The table below lists the maximum shift of a host atom and outward shift of the neighbours of 7 palladium vacancies, all calculated at the EAM level with LAMMPS.

| crystal | crystal structure | defect | max. shift of a host atom (Å) | mean outward shift of neighbours (Å) |
|---|---|---|---|---|
| MgPd3 | I4/mmm | Pd vacancy (site 2 of 3), cell of 31 atoms | 0.4 | −0.018 |
| AuPd | R-3m | Pd vacancy, −0.5% biaxial strain in the (0001) plane, cell of 31 atoms | 0.0 | −0.031 |
| Cu2AgPd | P4/mmm | Pd vacancy, cell of 31 atoms | 0.1 | −0.043 |
| Fe6PdPt | P4/mmm | Pd vacancy, cell of 31 atoms | 0.1 | −0.052 |
| PdPt | P4/mmm | Pd vacancy, −0.5% biaxial strain in the (001) plane, cell of 31 atoms | 0.1 | −0.055 |
| Fe4CoNi2Pd | Amm2 | Pd vacancy, cell of 31 atoms | 0.1 | −0.058 |
| Co2PdPt | Cmmm | Pd vacancy, cell of 31 atoms | 0.1 | −0.062 |

Knowing the maximum shift of a host atom of a crystal in this set would tell one little about its outward shift of the neighbours. If one separates the 3 crystals that contain platinum from the others, the mean outward shift of the neighbours is −0.056 Å in the first group and −0.037 Å in the second.